### Values of effective hole mass and band gap for sheets that contain indium

We calculated effective hole mass and band gap for 6 sheets that contain indium. The method was PBE and the program was GPAW 26.7.0. The results are collected in the table below. Before these calculations, each structure had been relaxed with PBEsol.

| crystal | hole mass (mₑ) | band gap (eV) |
|---|---|---|
| In2Bi2Te5Se | 0.244 | 0.59 |
| GaIn2Sb3Se9 | 0.389 | 0.74 |
| GaIn2Sb3S9 | 0.532 | 1.05 |
| AlGa2In3Se6 | 2.621 | 1.90 |
| Al2GaIn3Se6 | 2.716 | 2.02 |
| AlInSe2 | 2.867 | 2.05 |

The largest band gap in this set belongs to AlInSe2, and the smallest band gap belongs to In2Bi2Te5Se. Their values are 2.05 eV and 0.59 eV. For these crystals, band gap and effective hole mass rank in exactly the same way. Not one crystal is out of place. For the band gap, a mean of 1.99 eV holds for the 3 crystals that contain aluminium, and a mean of 0.79 eV for the others.